### Point defects in crystals that contain selenium: defect formation energy and gap between filled and empty levels

The table lists the defect formation energy and gap between filled and empty levels of 8 point defects in crystals that contain selenium, calculated with PBE+D3(BJ) in Quantum ESPRESSO.

```
crystal	crystal structure	defect	defect formation energy (eV)	gap between filled and empty levels (eV)
Ga3InTeSe3	P3m1	Se vacancy (site 1 of 3), −2.4% biaxial strain in the (0001) plane, cell of 31 atoms	3.0	0.09
Sb2SeSI2	Pmn2_1	Sb-on-I antisite (site 2 of 2), cell of 24 atoms	2.4	0.55
Sb4Te3Se3	C2/m	Sb interstitial, cell of 31 atoms	1.6	0.00
BiSb3Te4Se2	Cm	Bi-on-Se antisite (next to 1 Bi and 5 Sb), cell of 30 atoms	1.4	0.00
GaInSeS	R3m	H interstitial, cell of 29 atoms	1.3	0.00
Sb2TeSe2	R3m	Sb-on-Te antisite, +2% biaxial strain in the (0001) plane, cell of 35 atoms	0.7	0.00
Bi4Te2Se	R-3m	Bi-on-Te antisite, cell of 28 atoms	0.6	0.00
BiSbTeSe2	R3m	Bi-on-Sb antisite, cell of 35 atoms	-0.3	0.36
```

The defect formation energy is highest for the Se vacancy in Ga3InTeSe3 and lowest for the Bi-on-Sb antisite in BiSbTeSe2, at 3.0 eV and -0.3 eV. Knowing the defect formation energy says little here about the gap between filled and empty levels. The defect formation energy averages 0.6 eV among the 3 crystals that contain bismuth and 1.8 eV among the others.

All defects are neutral. Their energies are for atoms exchanged with the pure elements.